Films that contain iron: calculated net spin moment per atom, mean nearest-neighbour distance and density of states near the Fermi level

The following table summarizes the net spin moment per atom, mean nearest-neighbour distance and density of states near the Fermi level of 12 films that contain iron, as calculated with VASP at the PBEsol level.

| crystal | crystal structure | film | net moment per atom (μB) | mean nearest-neighbour distance (Å) | DOS within 0.2 eV of the Fermi level (states/eV per atom) |
|---|---|---|---|---|---|
| Fe3Co2(001) | I4/mmm | 7.0 Å | 2.45 | 2.40 | 1.3 |
| FeNi2Pd2Pt(100) | C2 | 6.5 Å | 0.92 | 2.54 | 1.2 |
| Mn2Fe3Rh5(110) | – | 10 Å, Mn at the surface | 2.18 | 2.53 | 1.0 |
| TiZnFe2Sb2(110) | – | 8 Å, Zn at the surface | 0.16 | 2.40 | 0.9 |
| LaFe2PN(101) | – | 7 Å, N at the surface | 0.12 | 2.07 | 0.9 |
| Mn2Fe3Ni5(110) | – | 9 Å, Mn at the surface | 1.85 | 2.44 | 0.9 |
| Fe3Co(110) | P4/mmm | 5.9 Å | 2.37 | 2.39 | 0.9 |
| Mn3FeAs2(100) | – | 7 Å, Fe at the surface | 1.68 | 2.41 | 0.8 |
| FeNiB(110) | Fmmm | 7.1 Å | 0.71 | 2.03 | 0.8 |
| FeGe2(101) | I4/mcm | 3.7 Å | 0.56 | 2.39 | 0.7 |
| Fe2Ni2AsP(11-20) | R-3m | 3.7 Å | 0.69 | 2.21 | 0.6 |
| NbFeO4(100) | Cmmm | 9.8 Å | 0.66 | 1.92 | 0.5 |

On the whole, crystals with a larger mean nearest-neighbour distance are found to have a higher density of states near the Fermi level. A deviation is observed for Mn3FeAs2(100) compared with LaFe2PN(101). Its mean nearest-neighbour distance is larger (2.41 Å against 2.07 Å), but its density of states near the Fermi level (0.8 states/eV per atom) is lower than that of LaFe2PN(101) (0.9 states/eV per atom). The density of states near the Fermi level ranges from 0.5 states/eV per atom for NbFeO4(100) to 1.3 states/eV per atom for Fe3Co2(001).